This table lists the surface energy and band gap of 6 films with (001) faces that contain potassium. We calculate all values with r2SCAN in VASP 6.6.1.

```
crystal     crystal structure    film  surface energy (J/m²)  band gap (eV)
KTcO4(001)             I4_1/a   6.3 Å                  0.198           3.85
KNaTe(001)               Pnma  18.5 Å                  0.317           2.41
KSbS2(001)               C2/c  14.6 Å                  0.172           1.59
KHgS(001)                C2/m   7.1 Å                  0.196           1.43
KHgSe(001)               C2/m  14.5 Å                  0.169           1.07
K(001)                    bcc  10.4 Å                  0.124           0.00
```

A larger band gap generally goes with a higher surface energy in this table. KTcO4(001) breaks the pattern relative to KNaTe(001). Its band gap is larger (3.85 eV against 2.41 eV), while its surface energy is lower (0.198 J/m² against 0.317 J/m²). The table's highest surface energy belongs to KNaTe(001) (0.317 J/m²), its lowest to K(001) (0.124 J/m²).